## Computed surface energy, mean nearest-neighbour distance, work function and density of states near the Fermi level of selected films with (100) faces that contain silicon

We report calculated surface energy, mean nearest-neighbour distance, work function and density of states near the Fermi level for 12 films with (100) faces that contain silicon. Calculations used PBEsol in VASP 6.6.1.

| crystal | crystal structure | film | surface energy (J/m²) | mean nearest-neighbour distance (Å) | work function (eV) | DOS within 0.2 eV of the Fermi level (states/eV per atom) |
|---|---|---|---|---|---|---|
| NiSi(100) | Pnma | 10.3 Å | 2.434 | 2.2625 | 4.9 | 0.39 |
| TiSi2(100) | Fddd | 7.1 Å | 2.373 | 2.4499 | 4.0 | 0.63 |
| TaSiAs(100) | P4/nmm | 8.7 Å | 2.131 | 2.5650 | 4.6 | 0.48 |
| ThPd2Si2(100) | I4/mmm | 8.4 Å | 1.856 | 2.5361 | 4.2 | 0.70 |
| PdSi(100) | Pnma | 13.9 Å | 1.817 | 2.4145 | 4.9 | 0.38 |
| TiSi(100) | Cmmm | 9.0 Å | 1.782 | 2.6164 | 3.9 | 0.77 |
| CoNi2Si6(100) | Immm | 7.6 Å | 1.631 | 2.3071 | 5.0 | 0.26 |
| MoSiO4(100) | Cmmm | 12.7 Å | 1.220 | 1.8157 | 5.8 | 0.18 |
| CaSi(100) | Cmcm | 11.2 Å | 1.121 | 2.7258 | 3.5 | 0.54 |
| Pd4SiGe(100) | C2/m | 6.6 Å | 1.099 | 2.4071 | 4.4 | 0.35 |
| Si4SnC(100) | Imm2 | 7.1 Å | 1.008 | 2.1520 | 5.0 | 0.29 |
| NiPdSi2(100) | P2_1 | 4.5 Å | 1.001 | 2.3734 | 4.9 | 0.41 |

The highest density of states near the Fermi level is found for TiSi(100), the lowest density of states near the Fermi level for MoSiO4(100). Crystals with a higher density of states near the Fermi level tend to have a smaller work function. Compared with Pd4SiGe(100), NiPdSi2(100) has a higher density of states near the Fermi level (0.41 states/eV per atom against 0.35 states/eV per atom), while its work function is larger (4.9 eV against 4.4 eV).